This section turns to 14 point defects in crystals that contain gallium, whose outward shift of the neighbours and maximum shift of a host atom were computed with PBEsol as implemented in VASP and are listed in the table that follows.

```
crystal      crystal structure                                                                                         defect  mean outward shift of neighbours (Å)  max. shift of a host atom (Å)
Ga2AsN                     R3m                                                     Ga vacancy (4-fold site), cell of 27 atoms                                 0.113                          0.474
Al3Ga3As4P2               P3m1                                                     Ga vacancy (site 2 of 3), cell of 35 atoms                                -0.310                          0.316
GaAlSb2                     Pm                                              Sb-on-Ga antisite (site 2 of 3), cell of 24 atoms                                 0.243                          0.294
GaInN2                    P3m1           Ga vacancy (site 1 of 2), +1.5% biaxial strain in the (0001) plane, cell of 31 atoms                                 0.269                          0.287
GaIn2P3                   P3m1  P vacancy (next to 1 Ga and 3 In), +0.5% biaxial strain in the (0001) plane, cell of 23 atoms                                -0.153                          0.277
Ga4InSb5                   R3m                                              Ga-on-Sb antisite (site 5 of 5), cell of 30 atoms                                -0.191                          0.262
GaP                   wurtzite                                                                   Ga vacancy, cell of 35 atoms                                -0.184                          0.235
GaAlP2                     R3m                                     Ga-on-P antisite (next to 3 Al and 1 Ga), cell of 28 atoms                                 0.102                          0.122
InGaZnO4                   R3m                                                     O vacancy (next to 3 Ga), cell of 27 atoms                                -0.093                          0.109
Ga2AsP                     R3m                                               Ga-on-P antisite (site 2 of 2), cell of 32 atoms                                 0.069                          0.081
Al2GaP3                   C222                                                     Al vacancy (site 3 of 3), cell of 23 atoms                                -0.014                          0.068
GaAlN2                   P-4m2                                                     N vacancy (next to 4 Ga), cell of 31 atoms                                -0.063                          0.066
Al2Ga3As3P2                R3m                                     As-on-P antisite (next to 3 Al and 1 Ga), cell of 30 atoms                                 0.062                          0.065
Ga2CdGeN4                  I-4                                                            Ge-on-Cd antisite, cell of 32 atoms                                -0.056                          0.056
```

In this table, the maximum shift of a host atom and the outward shift of the neighbours do not appear to be related in any clear way. Within this set, the Ga vacancy in Ga2AsN has the largest maximum shift of a host atom, at 0.474 Å, whereas the Ge-on-Cd antisite in Ga2CdGeN4 has the smallest maximum shift of a host atom, at 0.056 Å.